What the table holds is the surface energy and minimum direct gap of 15 films with (010) faces, and every value comes from a PBEsol calculation run in VASP 6.6.1.

| crystal | crystal structure | film | surface energy (J/m²) | minimum direct gap (eV) |
|---|---|---|---|---|
| Sr2ZrHfN4(010) | C2/m | 8.3 Å | 1.72 | 0.4 |
| HfTiO4(010) | P2_12_12 | 7.6 Å | 1.41 | 2.6 |
| Si2Ge3C(010) | Cm | 7.2 Å | 1.06 | 0.4 |
| LuTaO4(010) | P2/c | 5.4 Å | 0.67 | 4.6 |
| Ga3In2As5(010) | Cm | 6.2 Å | 0.64 | 0.6 |
| HfSnS3(010) | Pnma | 7.4 Å | 0.58 | 1.6 |
| AlGa2Sb3(010) | Imm2 | 19.5 Å | 0.55 | 0.8 |
| AlIn2SbP2(010) | Imm2 | 4.2 Å | 0.53 | 0.9 |
| Mg4TeSe3(010) | Cm | 10.7 Å | 0.45 | 2.4 |
| Pb2TeS(010) | C2/m | 11.0 Å | 0.40 | 0.3 |
| CuAgS(010) | Pnma | 5.9 Å | 0.35 | 1.7 |
| MgCd2Te3(010) | Imm2 | 6.9 Å | 0.30 | 1.8 |
| Cd5Te4Se(010) | R3m | 6.8 Å | 0.29 | 1.5 |
| BaAg2SnS4(010) | I222 | 3.6 Å | 0.27 | 2.1 |
| Hg6Te5Se(010) | Cm | 6.8 Å | 0.20 | 0.7 |

- Nothing in the table has a surface energy above that of Sr2ZrHfN4(010), 1.72 J/m², or below that of Hg6Te5Se(010), 0.20 J/m².
- There is no obvious connection in this table between the minimum direct gap of a crystal and its surface energy.
- On average, the 3 crystals that contain hafnium come to a surface energy of 1.24 J/m², while the remaining crystals average 0.48 J/m².